For 8 crystals of space group Cmcm that contain oxygen, the table gives formation energy, band gap and mean nearest-neighbour distance. The values come from revPBE calculations run in SIESTA. Only the mean atomic mass is not calculated. It is fixed by the formula.

```
crystal	mean atomic mass (u)	formation energy (eV/atom)	band gap (eV)	mean nearest-neighbour distance (Å)
TaInO4	59.96	-2.1966	2.859	1.911
CaTi2PbO6	43.90	-2.7269	1.355	2.107
SrO2	39.87	-1.9761	2.676	1.876
VInO4	38.29	-2.0541	2.784	1.806
BaCaTi2O6	36.91	-3.1321	1.793	2.133
SrCaTi2O6	31.94	-3.1829	2.001	2.093
CaTi2O4	28.54	-2.8986	0.000	2.071
MgTi2O4	26.29	-2.7372	0.000	2.053
```

- The 5 crystals that contain titanium have a mean band gap of 1.030 eV, the others one of 2.773 eV.
- On the whole, band gap follows mean atomic mass: where the mean atomic mass is higher, the band gap tends to be larger.
- Compare CaTi2PbO6 with VInO4. CaTi2PbO6 has the higher mean atomic mass, 43.90 u against 38.29 u, and still its band gap of 1.355 eV is smaller than the 2.784 eV of VInO4.